Computed density of states near the Fermi level and c-axis product of resistivity and mean free path across crystals of space group P3m1

For 8 crystals of space group P3m1, the density of states near the Fermi level and c-axis product of resistivity and mean free path were calculated with r2SCAN using the unnamed plane-wave code, and the results are collected in the following table. Unlike the other columns, the mean atomic mass is not calculated but follows directly from the formula. Some of these crystals exist only on paper, and calculations like these do not show which of them can be made.

```
crystal    DOS within 0.2 eV of the Fermi level (states/eV per atom)  mean atomic mass (u)  c-axis product of resistivity and mean free path (×10⁻¹⁶ Ω m²)
Zr2Ta2CN                                                         0.6                 95.06                                                          24.821
HfMoSi                                                           0.5                100.84                                                          29.279
ZrMo2CN2                                                         0.5                 53.86                                                          24.537
TiMoN                                                            0.4                 52.61                                                          10.104
InAu2PdSb                                                        0.4                147.39                                                          17.475
ZrHf2CN2                                                         0.3                 81.37                                                          12.159
Zr2HfC2N                                                         0.2                 66.49                                                          27.504
Ga2InAsN2                                                        0.1                 59.53                                                         126.290
```

Here, c-axis product of resistivity and mean free path and mean atomic mass vary without any clear connection between them. Zr2Ta2CN and ZrMo2CN2 have nearly the same c-axis product of resistivity and mean free path, 24.821 ×10⁻¹⁶ Ω m² and 24.537 ×10⁻¹⁶ Ω m², but clearly different mean atomic mass, 95.06 u and 53.86 u. The c-axis product of resistivity and mean free path spans from 10.104 ×10⁻¹⁶ Ω m² for TiMoN up to 126.290 ×10⁻¹⁶ Ω m² for Ga2InAsN2.